Below are 9 crystals that contain germanium. We calculated their volume per atom and maximum zone-centre phonon frequency without LO shift with PBEsol, using GPAW 26.7.0.

| crystal | volume per atom (Å³) | max. phonon at Γ, no LO shift (cm⁻¹) |
|---|---|---|
| GeSiC2 (P6_3mc) | 11.2 | 887.7 |
| W2GeC (P6_3/mmc) | 13.2 | 644.5 |
| Ge3C (P-3m1) | 17.5 | 899.8 |
| CdGeCS (Pmm2) | 17.6 | 721.0 |
| ZrPtGe (half-Heusler) | 19.2 | 213.0 |
| HfGe (rock salt) | 19.5 | 228.7 |
| GeSn2C (Pmm2) | 21.0 | 613.0 |
| SiGe (R3m) | 21.4 | 461.7 |
| SrGeS3 (cubic perovskite) | 21.5 | 286.4 |

As a rule, a higher maximum zone-centre phonon frequency without LO shift comes with a smaller volume per atom. There may be exceptions. Compare SiGe (maximum zone-centre phonon frequency without LO shift 461.7 cm⁻¹, volume per atom 21.4 Å³) with ZrPtGe (maximum zone-centre phonon frequency without LO shift 213.0 cm⁻¹, volume per atom 19.2 Å³). SiGe has the higher maximum zone-centre phonon frequency without LO shift, yet the larger volume per atom. Similar maximum zone-centre phonon frequency without LO shift does not mean similar volume per atom. GeSiC2 has 887.7 cm⁻¹ and Ge3C has 899.8 cm⁻¹. But the volume per atom is 11.2 Å³ for GeSiC2 and 17.5 Å³ for Ge3C.